I ran PBEsol calculations in VASP for 10 crystals that contain lead, and the table gives their band gaps. The crystal structures used here had been relaxed beforehand with PBE. The mean atomic mass is fixed by the formula of each crystal, so it is not an output of the calculations.

\begin{tabular}{lrr}
\hline
crystal & band gap (eV) & mean atomic mass (u) \\
\hline
Pb2TeSe (R-3m) & 0.54 & 155 \\
Pb6SeS5 (P-3m1) & 0.36 & 124 \\
TaPbS2 (P6\_3/mmc) & 0.00 & 113 \\
Ta2SiGe4Pb (P-42m) & 0.00 & 111 \\
AlAg6Pb (Pmm2) & 0.00 & 110 \\
K2PbAs2 (Ibam) & 0.44 & 87 \\
LiPb2C4 (Amm2) & 0.00 & 67 \\
ZrTiPb2O6 (Pmm2) & 2.32 & 65 \\
SiPbC2 (P3m1) & 0.30 & 65 \\
Zr2SnPbH6 (Amm2) & 0.00 & 51 \\
\hline
\end{tabular}

Across the table, the mean atomic mass and the band gap vary without a clear pattern between them.

Not all of these crystals are known to be makeable, and some exist only on paper. Calculations like these do not settle that.